For 9 crystals that contain zinc, band gaps were computed with revTPSS, using VASP 6.6.1, and are collected below. Structures were relaxed beforehand with r2SCAN. For reference, the mean atomic mass is read off the formula rather than calculated.

```
crystal	mean atomic mass (u)	band gap (eV)
Mg5ZnO6 (P2/m)	23.57	3.72
Mg3ZnO4 (Cmmm)	25.29	3.47
ZnSiCl6 (R-3)	38.27	2.63
Zn2SiSnN4 (Pc)	41.70	1.46
Zn4SiGeSn2N8 (P1)	44.48	1.16
LaZn3Si2 (P6/mmm)	65.20	0.00
Zn2TeSe (I-42d)	84.33	1.38
Zn4Hg2Te4SeS (C2)	107.01	0.39
ZnCd5Te6 (C2/m)	116.09	0.00
```

The 3 crystals that contain tellurium have a mean band gap of 0.59 eV, against 2.07 eV for the rest. Set side by side, mean atomic mass and band gap mostly run against each other, a higher mean atomic mass going with a smaller band gap. Compared with LaZn3Si2, Zn4Hg2Te4SeS has a higher mean atomic mass, 107.01 u against 65.20 u, and nevertheless a larger band gap, 0.39 eV against 0.00 eV.

Calculations of this type leave open whether all these crystals can be made, and a number of them exist only on paper.